### Crystals of space group Im-3m: formation energy, elastic constant C11 and minimum optical phonon frequency

The following table covers 6 crystals of space group Im-3m. The formation energy, elastic constant C11 and minimum optical phonon frequency given there were calculated in VASP 6.6.1 with PBE.

```
crystal,formation energy (eV/atom),C11 (GPa),min. optical phonon at Γ (cm⁻¹)
Al4Ni3Rh,-0.7354,192.3,110
Al4RhRu3,-0.7699,320.2,108
Al4Co3Rh,-0.7011,288.4,170
Al4RhIr3,-0.9793,326.9,120
Ta7Nb,0.0091,257.6,87
AgSe3,0.0353,139.6,80
```

The elastic constant C11 is highest for Al4RhIr3 and lowest for AgSe3, at 326.9 GPa and 139.6 GPa. The formation energy and the elastic constant C11 tend to move in opposite directions: crystals with a higher formation energy mostly show a lower elastic constant C11. This does not hold for Al4Co3Rh and Al4Ni3Rh. The formation energy of Al4Co3Rh is higher, at −0.7011 eV/atom against −0.7354 eV/atom, but its elastic constant C11 is higher, at 288.4 GPa against 192.3 GPa.